Below are the densities of 15 crystals that contain oxygen. They were calculated, not measured. The method was LDA, and the program was VASP. The column of mean atomic mass was not calculated. It is derived from each formula.

| crystal | mean atomic mass (u) | density (g/cm³) |
|---|---|---|
| SiO2 (I4_122) | 20 | 2.3 |
| SrO (zinc blende) | 52 | 4.2 |
| TiO (Pm-3m) | 32 | 5.0 |
| CsO2 (Cmmm) | 55 | 5.1 |
| TiZnO3 (R-3) | 32 | 5.4 |
| CrO2 (fluorite) | 28 | 5.7 |
| MgZn2O3 (P-3m1) | 34 | 6.1 |
| ZrO2 (P4_2/nmc) | 41 | 6.3 |
| ZnGa2O4 (spinel) | 38 | 6.3 |
| CuO (C2/c) | 40 | 6.5 |
| CeO2 (fluorite) | 57 | 7.4 |
| LaGaO3 (cubic perovskite) | 51 | 7.6 |
| PbO2 (I4_1/amd) | 80 | 8.4 |
| PbO (wurtzite) | 112 | 9.1 |
| HfO2 (Pnma) | 70 | 12.4 |

The density ranges from 2.3 g/cm³ for SiO2 to 12.4 g/cm³ for HfO2. Where the density is higher, the mean atomic mass is mostly higher too. An exception appears with MgZn2O3 and SrO. With 6.1 g/cm³, MgZn2O3 has the higher density, while SrO has 4.2 g/cm³. The mean atomic mass of MgZn2O3, 34 u, is lower than the 52 u of SrO. The heavier atoms of SrO would raise its density. Their larger volume lowers it more. The volumes per atom are 20.68 Å³ for SrO and 9.22 Å³ for MgZn2O3. This accounts for SrO being the less dense crystal.